# A table of electronic permittivity, bulk modulus, elastic constant C44 and phonon-limited electron mobility at 300 K for crystals that contain aluminium

We calculated the electronic permittivity, bulk modulus, elastic constant C44 and phonon-limited electron mobility at 300 K of 6 crystals that contain aluminium with PBEsol, using Quantum ESPRESSO. The results are shown in the table below. Mobilities combine HSE06 bands (VASP) with GGA electron–phonon couplings (Quantum ESPRESSO).

```
crystal   structure  electronic relative permittivity  bulk modulus (GPa)  C44 (GPa)  electron mobility at 300 K (cm²/(V s))
AlN        wurtzite                             4.532               201.8     110.82                                     793
AlGa2N3        P3m1                             5.444               193.4      93.83                                    1325
Ga3AlN4       P-43m                             5.547               191.3     156.30                                    1269
ScAl2N3        P3m1                             5.631               176.5      28.33                                      63
Al2GaN3      I4/mmm                             5.985               254.3     271.34                                     318
ScAlGaN3       P3m1                             7.985               233.2     119.93                                     221
```

The crystal with the highest electronic permittivity is ScAlGaN3 (7.985), and the one with the lowest electronic permittivity is AlN (4.532). There is a tendency in the table: where the electronic permittivity is higher, the phonon-limited electron mobility at 300 K is usually lower. It is a tendency, not a strict law, so some crystals may not follow it. We can see an exception when we compare AlGa2N3 with AlN. AlGa2N3 has the higher electronic permittivity (5.444 against 4.532), and yet its phonon-limited electron mobility at 300 K of 1325 cm²/(V s) is higher than the 793 cm²/(V s) of AlN. It is instructive to compare Ga3AlN4 with ScAl2N3. Their electronic permittivity is almost the same (5.547 and 5.631), yet the phonon-limited electron mobility at 300 K is 1269 cm²/(V s) for Ga3AlN4 and 63 cm²/(V s) for ScAl2N3.